Crystals of two elements: calculated density and volume per atom

We calculate the density and volume per atom of 10 crystals of two elements with rSCAN, using VASP, and collect the results in the table below. Unlike the other columns, the mean atomic mass comes from the chemical formula, not from a calculation.

```
crystal    structure  density (g/cm³)  mean atomic mass (u)  volume per atom (Å³)
TaP           I4_1md            11.19                105.96                 15.72
AlRu       CsCl type             8.03                 64.03                 13.24
SnO        rock salt             6.95                 67.35                 16.09
InBi     zinc blende             6.94                161.90                 38.75
AlIn3         I4/mmm             6.41                 92.86                 24.05
AlCo       CsCl type             6.37                 42.96                 11.19
NiS        NiAs type             5.76                 45.38                 13.09
ScNi       CsCl type             5.52                 51.82                 15.58
NiP2            Pa-3             5.00                 40.21                 13.36
AlAs       NiAs type             4.70                 50.95                 18.01
```

You can see a tendency for the mean atomic mass to be higher where the volume per atom is larger. NiP2 and NiS go against the tendency. The volume per atom of NiP2 is larger (13.36 Å³, compared with 13.09 Å³), and still its mean atomic mass is lower: 40.21 u compared with 45.38 u.